Gathered in the table are 13 crystals of four elements, together with their bulk modulus and volume per atom as calculated with VASP 6.6.1 using PBEsol.

| crystal | bulk modulus (GPa) | volume per atom (Å³) |
|---|---|---|
| YSc2AlN4 (Cmmm) | 204.6 | 11.26 |
| TaNb3As2P2 (Cm) | 192.7 | 16.32 |
| Al3CoNiRu (P4mm) | 191.7 | 12.12 |
| Ti4Ni3PtGe4 (P-43m) | 161.0 | 15.29 |
| AlGaPN (Pmm2) | 121.4 | 15.07 |
| GaBSbN (Pmn2_1) | 114.9 | 14.65 |
| TiSiN2O (Cc) | 107.6 | 14.12 |
| ScInBi2O6 (R-3) | 98.3 | 14.28 |
| Zr2CdHgS6 (R32) | 87.6 | 22.06 |
| Al4GaInP6 (C222) | 82.9 | 21.14 |
| Al2GaIn2P5 (Cm) | 77.6 | 22.21 |
| Ga4Si2SeS (I-4) | 64.4 | 22.11 |
| Hg4TeSeS2 (Pmm2) | 52.1 | 28.52 |

At one end of the range of bulk moduli stands YSc2AlN4 with 204.6 GPa, at the other Hg4TeSeS2 with 52.1 GPa. On the whole, the volume per atom and the bulk modulus move in opposite directions: where the volume per atom is larger, the bulk modulus is usually lower. One departure from the trend concerns TaNb3As2P2 and TiSiN2O. Although the volume per atom of TaNb3As2P2 is larger, at 16.32 Å³ compared with 14.12 Å³, its bulk modulus is higher, 192.7 GPa against 107.6 GPa. Averaged over the 3 crystals that contain sulfur, the bulk modulus is 68.0 GPa, while the other crystals average 135.3 GPa.